Effective electron mass, effective hole mass and band gap of crystals of space group Immm

The table listed the effective electron mass, effective hole mass and band gap of 6 crystals of space group Immm, calculated with PBEsol in FLEUR. The geometries used here came from an earlier relaxation with PBE. The mean atomic mass was not a calculated result. It followed directly from the chemical formula.

| crystal | electron mass (mₑ) | hole mass (mₑ) | band gap (eV) | mean atomic mass (u) |
|---|---|---|---|---|
| Si3SnO8 | 0.329 | 1.4 | 3.2 | 28 |
| Sc2GaN3 | 0.378 | 0.4 | 0.8 | 34 |
| Mg4CdO5 | 0.299 | 1.8 | 2.1 | 29 |
| NaO | 0.761 | 2.7 | 1.8 | 19 |
| Sc4InN5 | 0.301 | 0.5 | 0.5 | 36 |
| SiGeSn2O8 | 0.204 | 1.4 | 1.1 | 39 |

NaO showed the largest effective electron mass in the table (0.761 mₑ), while the smallest effective electron mass, 0.204 mₑ, was found for SiGeSn2O8. The table showed a tendency for crystals of higher mean atomic mass to have a smaller effective electron mass. An exception was Sc2GaN3: its mean atomic mass of 34 u was higher than the 28 u of Si3SnO8, yet its effective electron mass, 0.378 mₑ, was larger than that of Si3SnO8, 0.329 mₑ.